Computed distance to the site's neighbours, change in volume per atom and gap between filled and empty levels: hafnium-doped crystals that contain oxygen

Below are distance to the site's neighbours, change in volume per atom and gap between filled and empty levels of 7 hafnium-doped crystals that contain oxygen. All values were calculated with LDA in VASP.

```
crystal,crystal structure,defect,mean distance to neighbours (Å),change in volume (%),gap between filled and empty levels (eV)
SrTiO3,cubic perovskite,"Hf-doped, cell of 40 atoms",2.004,2.1,1.9
Mg2TiGeO6,R3,"Hf-doped, cell of 40 atoms",2.056,1.4,3.4
BaZrO3,cubic perovskite,"Hf-doped, cell of 40 atoms",2.066,-0.3,3.1
KNbO3,Pm,"Hf-doped, +2.25% biaxial strain in the (001) plane, cell of 30 atoms",2.067,1.0,0.0
GaInO3,R3c,"Hf-doped, cell of 40 atoms",2.086,1.1,0.0
LuScTiGeO6,R3,"Hf-doped, cell of 40 atoms",2.097,-0.7,0.0
Zr2SiGeO8,I-4,"Hf-doped, cell of 24 atoms",2.169,-0.5,4.2
```

The largest change in volume per atom belongs to Hf-doped SrTiO3 (2.1 %), the smallest to Hf-doped LuScTiGeO6 (-0.7 %). Where the change in volume per atom is larger, the distance to the site's neighbours is usually smaller. An exception: Hf-doped GaInO3 has a larger change in volume per atom than Hf-doped BaZrO3 (1.1 % against -0.3 %), while its distance to the site's neighbours is larger (2.086 Å against 2.066 Å). Averaged over the 3 crystals that contain germanium, the change in volume per atom is 0.1 %. The remaining crystals average 1.0 %.